This entry collects 7 point defects in crystals that contain carbon. For each one, the gap between filled and empty levels and maximum atomic spin moment were calculated with PBEsol, and the runs were done in SIESTA 5.4.2. Be aware that the structures were not relaxed with the same method. The relaxation was done earlier with PBE.

| crystal | crystal structure | defect | gap between filled and empty levels (eV) | max. spin moment of an atom (μB) |
|---|---|---|---|---|
| CaMgC4 | Cm | C vacancy (site 4 of 4), cell of 23 atoms | 0.4 | 1.323 |
| Y2CBrN3 | Cmmm | Ge-doped, cell of 28 atoms | 0.3 | 0.316 |
| C | diamond | C interstitial, cell of 55 atoms | 0.2 | 0.386 |
| K2PdC2 | P-3m1 | H interstitial, cell of 31 atoms | 0.1 | 0.358 |
| TiSiC2 | R3m | Ti vacancy, cell of 27 atoms | 0.0 | 0.651 |
| In2CS | R3m | Ti-doped, cell of 28 atoms | 0.0 | 0.675 |
| SiC | wurtzite | Si vacancy, cell of 47 atoms | 0.0 | 0.323 |

Knowing the maximum atomic spin moment of a crystal here tells you little about its gap between filled and empty levels, because the two do not track each other in any clear way. At 1.323 μB, the C vacancy in CaMgC4 tops the table in maximum atomic spin moment, while Ge-doped Y2CBrN3 sits at the bottom with 0.316 μB.